The mean nearest-neighbour distance and density were calculated for 18 crystals that contain carbon. The method is SevenNet-l3i5. The program is SevenNet 0.13.0.

\begin{tabular}{lrr}
\hline
crystal & mean nearest-neighbour distance (Å) & density (g/cm³) \\
\hline
La2CCl (R-3m) & 2.775 & 5.702 \\
Y3GaC (Pm-3m) & 2.638 & 5.005 \\
MgZrInC (P-6m2) & 2.510 & 5.369 \\
Nb4PC2S (P-6m2) & 2.322 & 6.831 \\
TaNbPC (P-6m2) & 2.316 & 7.799 \\
NbMoSiC (R3m) & 2.283 & 6.982 \\
ZrTiC2 (P4/nmm) & 2.196 & 5.773 \\
Ti3TaC4 (R-3m) & 2.182 & 7.377 \\
TiTa2W2C5 (I4/mmm) & 2.161 & 12.932 \\
MgScHC (P4/mmm) & 2.133 & 2.969 \\
Si16GeC3 (P1) & 2.118 & 2.704 \\
TiTaSiC3 (Imm2) & 2.112 & 7.934 \\
ZrSi2Ge2C (Imm2) & 2.067 & 4.479 \\
Si4GeC3 (P-43m) & 1.999 & 3.563 \\
Si2Ge3C3 (P3m1) & 1.986 & 4.580 \\
VRuCN (P6\_3mc) & 1.978 & 7.630 \\
WSiC2 (P3m1) & 1.915 & 8.524 \\
FeCO3 (R-3c) & 1.474 & 3.778 \\
\hline
\end{tabular}

The density ranges from 2.704 g/cm³ for Si16GeC3 to 12.932 g/cm³ for TiTa2W2C5. There is no clear link between the density and the mean nearest-neighbour distance here.

La2CCl and ZrTiC2 have nearly the same density, 5.702 g/cm³ and 5.773 g/cm³. Their mean nearest-neighbour distance differs clearly: 2.775 Å against 2.196 Å. The 4 crystals that contain tantalum have a mean density of 9.011 g/cm³. The others have a mean of 5.278 g/cm³.